Table contents: transverse speed of sound, volume per atom and bulk modulus of 19 crystals of four elements, from PET-OMat-S calculations performed with UPET.

| crystal | structure | transverse speed of sound (km/s) | volume per atom (Å³) | bulk modulus (GPa) |
|---|---|---|---|---|
| MgZnCd2Te4 | Aem2 | 1.701 | 34.082 | 36 |
| Cs2AlAgBr6 | Fm-3m | 1.143 | 32.694 | 22 |
| MgSnBiP | I2_12_12_1 | 1.822 | 31.232 | 38 |
| Mg2Cd2TeSe3 | R3m | 1.817 | 30.130 | 41 |
| Cd4TeSeS2 | Cm | 1.729 | 29.474 | 45 |
| Mg3SnPb2Se6 | C2/m | 2.151 | 25.099 | 54 |
| Mg2Cu4Te3S3 | P3m1 | 1.481 | 23.250 | 55 |
| Zn4Be2Se3S3 | Cm | 2.881 | 19.748 | 67 |
| Ti2Pt2SiGe | R3m | 2.599 | 17.485 | 158 |
| CaCoPdP2 | I-4m2 | 3.280 | 15.581 | 110 |
| Al5CuWMo | P4/mmm | 3.869 | 14.779 | 144 |
| ZnCd2CuO4 | P3m1 | 1.809 | 14.428 | 100 |
| Ce2Pt3Ru3B4 | P6/mmm | 2.632 | 13.888 | 206 |
| ScGaBi2O6 | R3 | 2.356 | 13.305 | 101 |
| CoCuRhMo | I-4m2 | 2.719 | 12.949 | 221 |
| Al8Ni5Cu2Rh | Cmmm | 3.265 | 12.512 | 151 |
| CaTiCuH6 | F-43m | 3.031 | 10.976 | 59 |
| Hf5TiCr2N8 | I4/mmm | 3.477 | 10.905 | 248 |
| Sc3Al2InN6 | Cm | 5.087 | 10.837 | 194 |

In most cases the volume per atom is smaller where the bulk modulus is higher. For Ti2Pt2SiGe and CaTiCuH6 the trend does not hold: Ti2Pt2SiGe has the higher bulk modulus (158 GPa, 59 GPa for CaTiCuH6), and its volume per atom of 17.485 Å³ is larger than the 10.976 Å³ of CaTiCuH6. The volume per atom of MgZnCd2Te4, 34.082 Å³, is the maximum of the set. The minimum, 10.837 Å³, belongs to Sc3Al2InN6. Averaged over the 5 crystals that contain magnesium, the volume per atom is 28.759 Å³. The other crystals average 16.397 Å³.